Calculations with CP2K 2026.2 at the LDA level have now been completed for 8 crystals of space group C2/m, and the table gives their maximum atomic spin moments. Only the mean atomic mass does not come from the calculations, since it follows directly from the formula.

\begin{tabular}{lrr}
\hline
crystal & mean atomic mass (u) & max. spin moment of an atom (μB) \\
\hline
Cr2CoNiO8 & 29.13 & 0.000 \\
MnCrB8 & 19.34 & 0.534 \\
CrPSe3 & 63.98 & 3.035 \\
NiPS3 & 37.17 & 0.852 \\
Cr3SnO8 & 33.56 & 2.152 \\
MgVS2 & 34.84 & 2.716 \\
MnPTe3 & 93.74 & 3.030 \\
CrPTe3 & 93.15 & 3.188 \\
\hline
\end{tabular}

At 3.188 μB, the maximum atomic spin moment of CrPTe3 is the largest in the set, while Cr2CoNiO8 comes lowest with 0.000 μB. Looking across the table, mean atomic mass and maximum atomic spin moment tend to rise together, although the trend is not strict. The trend does not hold for Cr2CoNiO8 and MnCrB8. Although Cr2CoNiO8 has the higher mean atomic mass (29.13 u against 19.34 u), its maximum atomic spin moment is smaller: 0.000 μB against 0.534 μB.